Films with (100) faces: density of states near the Fermi level and maximum atomic spin moment

The table lists the density of states near the Fermi level and maximum atomic spin moment of 8 films with (100) faces. All values were calculated with PBEsol in VASP 6.6.1.

| crystal | crystal structure | film | DOS within 0.2 eV of the Fermi level (states/eV per atom) | max. spin moment of an atom (μB) |
|---|---|---|---|---|
| EuRh2As2(100) | I4/mmm | 4.0 Å | 1.50 | 6.5 |
| Mn2FeSn(100) | Ama2 | 4.2 Å | 0.99 | 3.3 |
| Fe3Ni2Pt(100) | C2/m | 15.3 Å | 0.75 | 3.0 |
| Fe2CoNi(100) | Pmma | 3.5 Å | 1.43 | 2.9 |
| FeCo2Ni2(100) | C2/m | 7.1 Å | 1.20 | 2.7 |
| CrO2(100) | P4_2/mnm | 4.4 Å | 0.34 | 2.0 |
| TaVO4(100) | I-4m2 | 7.7 Å | 0.47 | 1.8 |
| LaCoAgGe2(100) | I-4m2 | 4.2 Å | 0.73 | 0.0 |

There is a tendency for maximum atomic spin moment and density of states near the Fermi level to move in the same direction. Crystals with a larger maximum atomic spin moment mostly show a higher density of states near the Fermi level. The trend does not hold for Mn2FeSn(100) and Fe2CoNi(100). Mn2FeSn(100) has a larger maximum atomic spin moment than Fe2CoNi(100) (3.3 μB and 2.9 μB). Its density of states near the Fermi level of 0.99 states/eV per atom is still lower than the 1.43 states/eV per atom of Fe2CoNi(100). Of all crystals listed, EuRh2As2(100) has the highest density of states near the Fermi level (1.50 states/eV per atom). CrO2(100) has the lowest density of states near the Fermi level (0.34 states/eV per atom).